**Data brief: longitudinal speed of sound and bulk modulus of crystals of space group R3m that contain oxygen**

This brief covers 12 crystals of space group R3m that contain oxygen. For each, it gives longitudinal speed of sound and bulk modulus. The values come from PET-OMat-S calculations run in UPET 0.3.1.

```json
[
  {"crystal": "LaFeAs2O6", "longitudinal speed of sound (km/s)": 4.613, "bulk modulus (GPa)": 68},
  {"crystal": "FeSbO3", "longitudinal speed of sound (km/s)": 4.397, "bulk modulus (GPa)": 75},
  {"crystal": "AlFeAs2O6", "longitudinal speed of sound (km/s)": 5.526, "bulk modulus (GPa)": 90},
  {"crystal": "Li2MnCo3O8", "longitudinal speed of sound (km/s)": 6.484, "bulk modulus (GPa)": 114},
  {"crystal": "Na2Ta3MnO8", "longitudinal speed of sound (km/s)": 4.737, "bulk modulus (GPa)": 114},
  {"crystal": "MgCoO2", "longitudinal speed of sound (km/s)": 6.696, "bulk modulus (GPa)": 118},
  {"crystal": "CuPtSeO", "longitudinal speed of sound (km/s)": 4.088, "bulk modulus (GPa)": 118},
  {"crystal": "CaCdFe4O8", "longitudinal speed of sound (km/s)": 6.436, "bulk modulus (GPa)": 136},
  {"crystal": "CaMgFe4O8", "longitudinal speed of sound (km/s)": 7.460, "bulk modulus (GPa)": 142},
  {"crystal": "MgAlInO4", "longitudinal speed of sound (km/s)": 7.177, "bulk modulus (GPa)": 154},
  {"crystal": "ZrHf2Ge2O10", "longitudinal speed of sound (km/s)": 6.314, "bulk modulus (GPa)": 227},
  {"crystal": "ZrHf2V2O10", "longitudinal speed of sound (km/s)": 7.273, "bulk modulus (GPa)": 246}
]
```

CaMgFe4O8 has the highest longitudinal speed of sound in the table: 7.460 km/s. CuPtSeO has the lowest: 4.088 km/s. The longitudinal speed of sound and the bulk modulus tend to rise together. Crystals with a higher longitudinal speed of sound mostly have a higher bulk modulus. The trend fails for AlFeAs2O6 and CuPtSeO. By longitudinal speed of sound, AlFeAs2O6 is ahead: 5.526 km/s against 4.088 km/s. By bulk modulus, the result is lower for AlFeAs2O6: 90 GPa against 118 GPa.

Not all of these crystals are known to be makeable. The calculations do not settle this. Some exist only on paper.